Collected below are the lattice parameter a and minimum direct gap of 15 crystals of space group R3m that contain selenium, obtained from PBE+D3(BJ) calculations carried out with CP2K.

```
crystal      a (Å)  minimum direct gap (eV)
GaInSe2       3.91                     0.32
LiAlSe2       3.96                     0.84
In4Se3S       4.03                     0.17
Sb2TeSeS      4.07                     0.47
SbAsTe2Se     4.07                     0.27
ZnCdSeS       4.08                     1.12
Mg2SeS        4.11                     2.53
MgZn3Cd3Se7   4.16                     0.81
Zn3Cd3HgSe7   4.19                     0.15
Bi2TeSeS      4.19                     0.20
Cd2SeS        4.24                     0.67
ZnCdTeSe      4.33                     0.67
Cd2TeSe       4.49                     0.21
CuBiTeSe      4.63                     0.66
AgBiTeSe      4.86                     0.84
```

The minimum direct gap gives little indication of the lattice parameter a here. Splitting the table, one finds a mean lattice parameter a of 4.56 Å among the 3 crystals that contain bismuth and of 4.14 Å among the others.